## Degree of spin polarisation near the Fermi level, Fermi velocity, formation energy and maximum atomic spin moment across crystals that contain scandium

We run PBEsol calculations in GPAW 26.7.0 on 10 crystals that contain scandium and collect their degree of spin polarisation near the Fermi level, Fermi velocity, formation energy and maximum atomic spin moment in the table below.

```
crystal,structure,degree of spin polarisation (%),mean Fermi velocity (×10⁵ m/s),formation energy (eV/atom),max. spin moment of an atom (μB)
ScVAs2,R-3m,72.3,2.06,-0.802,1.494
Sc2GaCo,P4/mmm,14.2,4.01,-0.525,0.743
Sc2InCo,P4/mmm,6.3,4.31,-0.453,0.785
Sc2AlCo,P4/mmm,18.1,3.81,-0.431,0.738
ScNi3,Cu3Au type,47.6,2.18,-0.411,0.231
ScMnC2,R-3m,29.2,3.64,-0.150,1.911
ScTiCu2,Pmm2,24.8,2.00,-0.137,0.235
ScVCu2,P4/mmm,14.6,2.52,0.049,1.186
ScZrVMn,Pmmm,34.1,2.37,0.191,1.734
ScV,CsCl type,12.4,2.77,0.386,2.074
```

ScVAs2 has the highest degree of spin polarisation near the Fermi level in the table, 72.3 %, and Sc2InCo has the lowest, 6.3 %. Fermi velocity and degree of spin polarisation near the Fermi level tend to pull in opposite directions here: a higher Fermi velocity usually comes with a lower degree of spin polarisation near the Fermi level. Take Sc2AlCo and ScV. The Fermi velocity of Sc2AlCo is higher, 3.81 ×10⁵ m/s against 2.77 ×10⁵ m/s, but its degree of spin polarisation near the Fermi level, 18.1 %, is higher than that of ScV, 12.4 %.